# Computed entropy at 298 K, Grüneisen parameter and formation energy across crystals that contain rhodium

Runs with PBEsol in VASP give the entropy at 298 K, Grüneisen parameter and formation energy of 12 crystals that contain rhodium shown below.

| crystal | structure | entropy at 298 K (J/(K·mol of atoms)) | Grüneisen parameter at 300 K | formation energy (eV/atom) |
|---|---|---|---|---|
| CaRh2Ge2 | I4/mmm | 32 | 1.56 | -0.825 |
| YRh3B | Pm-3m | 29 | 1.77 | -0.779 |
| Be2AlRh3 | P-3m1 | 23 | 1.81 | -0.779 |
| Al3Rh2Ru | P-3m1 | 24 | 1.82 | -0.992 |
| Zn3AlRh4 | Im-3m | 30 | 2.04 | -0.571 |
| CaRh2P2 | I4/mmm | 27 | 2.06 | -1.037 |
| SrRh2 | cubic Laves | 41 | 2.06 | -0.197 |
| RhRu | P-3m1 | 29 | 2.10 | -0.012 |
| VRh | P4/mmm | 32 | 2.29 | -0.374 |
| InRh | CsCl type | 37 | 2.38 | -0.425 |
| AgRh3 | Cu3Au type | 35 | 2.50 | 0.298 |
| Au3Rh | Cu3Au type | 43 | 2.77 | 0.158 |

The highest formation energy belongs to AgRh3 (0.298 eV/atom), the lowest to CaRh2P2 (-1.037 eV/atom). Sorting by Grüneisen parameter roughly sorts by formation energy too: the larger the Grüneisen parameter, the higher the formation energy, on the whole. Not every pair follows the rule. The Grüneisen parameter of CaRh2P2 is larger than that of YRh3B, 2.06 against 1.77, yet its formation energy, -1.037 eV/atom, is lower than that of YRh3B, -0.779 eV/atom. Crystals that contain aluminium (3 in the table) average -0.781 eV/atom in formation energy, against -0.355 eV/atom for the others.